# Density, volume per atom and formation energy for a set of crystals that contain tungsten

Each of the 13 crystals that contain tungsten in the table was calculated with r2SCAN+rVV10 using VASP 6.6.1, and the columns give their density, volume per atom and formation energy.

| crystal | density (g/cm³) | volume per atom (Å³) | formation energy (eV/atom) |
|---|---|---|---|
| NbW3 (Ama2) | 16.151 | 16.564 | 0.085 |
| W2N (R-3m) | 17.504 | 12.069 | −0.182 |
| TaW2MoTe8 (Pmm2) | 8.815 | 26.143 | −0.208 |
| W2MoSi6 (C222) | 8.791 | 13.268 | −0.332 |
| WMoTe2S2 (P-6m2) | 7.688 | 21.567 | −0.483 |
| WSeS (P-3m1) | 8.440 | 19.339 | −0.776 |
| ZrWTeSe3 (P-3m1) | 7.257 | 24.392 | −0.818 |
| ReW2MoS8 (Pmm2) | 6.943 | 18.065 | −0.855 |
| TaWSeS3 (C2/m) | 7.644 | 19.547 | −1.006 |
| WGeO4 (Pnna) | 6.858 | 12.933 | −1.960 |
| WO3 (P4/nmm) | 6.945 | 13.859 | −2.274 |
| WO3 (P-42_1m) | 6.928 | 13.891 | −2.283 |
| TiWO5 (I4mm) | 4.263 | 17.345 | −2.569 |

Between the formation energy and the volume per atom there is no clear relation in this table. The mean volume per atom is 24.034 Å³ for the 3 crystals that contain tellurium and 15.688 Å³ for all other crystals in the table. The largest volume per atom in the table belongs to TaW2MoTe8 (26.143 Å³), the smallest to W2N (12.069 Å³).